The table below gives the maximum atomic spin moment, maximum gap near the Fermi level and distance to the site's neighbours of 10 nickel-doped crystals. I calculated all values with r2SCAN in the unnamed code.

<table>
<tr><th>crystal</th><th>crystal structure</th><th>defect</th><th>max. spin moment of an atom (μB)</th><th>max. gap near the Fermi level (eV)</th><th>mean distance to neighbours (Å)</th></tr>
<tr><td>GeO2</td><td>P3_121</td><td>Ni-doped, cell of 27 atoms</td><td>2.10</td><td>1.458</td><td>1.79</td></tr>
<tr><td>BN</td><td>wurtzite</td><td>Ni-doped, cell of 72 atoms</td><td>1.60</td><td>3.568</td><td>1.79</td></tr>
<tr><td>Ge3N4</td><td>P6_3/m</td><td>Ni-doped, cell of 42 atoms</td><td>1.85</td><td>0.976</td><td>1.86</td></tr>
<tr><td>CuPN2</td><td>I-42d</td><td>Ni-doped, cell of 32 atoms</td><td>1.65</td><td>1.441</td><td>1.90</td></tr>
<tr><td>LiTaO3</td><td>R3c</td><td>Ni-doped, cell of 40 atoms</td><td>0.19</td><td>2.133</td><td>1.90</td></tr>
<tr><td>Li2O</td><td>Pnma</td><td>Ni-doped, cell of 48 atoms</td><td>0.93</td><td>1.666</td><td>2.16</td></tr>
<tr><td>ZnSnP2</td><td>I-42d</td><td>Ni-doped, cell of 40 atoms</td><td>0.99</td><td>0.700</td><td>2.24</td></tr>
<tr><td>AlGa3P4</td><td>P-43m</td><td>Ni-doped, cell of 32 atoms</td><td>1.27</td><td>1.080</td><td>2.27</td></tr>
<tr><td>GaCuSe2</td><td>I-42d</td><td>Ni-doped, cell of 40 atoms</td><td>1.30</td><td>0.328</td><td>2.36</td></tr>
<tr><td>PbTe</td><td>rock salt</td><td>Ni-doped, cell of 32 atoms</td><td>1.34</td><td>0.491</td><td>3.17</td></tr>
</table>

Ni-doped BN has the largest maximum gap near the Fermi level in the table, at 3.568 eV, while Ni-doped GaCuSe2 has the smallest, at 0.328 eV. A larger distance to the site's neighbours usually goes with a smaller maximum gap near the Fermi level in this table. Ni-doped Li2O does not fit this tendency: its distance to the site's neighbours is larger than that of Ni-doped Ge3N4 (2.16 Å against 1.86 Å), yet its maximum gap near the Fermi level is larger (1.666 eV against 0.976 eV).